For 14 crystals that contain cadmium, the table gives the mean nearest-neighbour distance, band gap and density. These are calculated values, obtained with optB88-vdW in SIESTA 5.4.2. Keep in mind that the mean atomic mass is simply worked out from the formula and is not an output of the calculations.

```
crystal,structure,mean nearest-neighbour distance (Å),band gap (eV),density (g/cm³),mean atomic mass (u)
CdAg2HgAs2S6,P1,2.4218,1.124,5.282,72.58
MnCdSeS,Cm,2.4982,0.516,4.494,69.59
GaCdS2Cl,P2/m,2.5176,0.618,3.965,56.34
ZnCdSe2,P3m1,2.5545,0.618,5.153,83.93
HgCdSe2,P3m1,2.6688,0.000,6.651,117.74
CdCl2,R-3m,2.6749,3.335,4.048,61.10
CdCl2,CdI2 type,2.6796,3.360,4.025,61.10
Cd3Te2S,Cm,2.6968,0.178,5.278,104.08
CdHg3Te3S,Pmm2,2.7053,0.000,7.168,141.13
Cd4Se3S,Pmm2,2.7404,0.000,6.214,89.83
La2CdP2Te,P-6m2,2.7429,1.104,4.605,96.63
TiCd2,P6_3/mmc,2.8665,0.000,7.571,90.90
HfCd2,P6_3/mmc,2.9091,0.000,10.843,134.44
CdSnTe2,P4mm,3.0148,0.000,6.054,121.58
```

Looking down the table, you will see that a larger mean nearest-neighbour distance mostly comes with a higher mean atomic mass, although not in every case. There are exceptions, HgCdSe2 among them. Its mean atomic mass (117.74 u) is higher than that of Cd4Se3S (89.83 u), while its mean nearest-neighbour distance (2.6688 Å) is smaller than that of Cd4Se3S (2.7404 Å). The largest mean nearest-neighbour distance in the table belongs to CdSnTe2, at 3.0148 Å. At the other end, CdAg2HgAs2S6 has the smallest mean nearest-neighbour distance, at 2.4218 Å.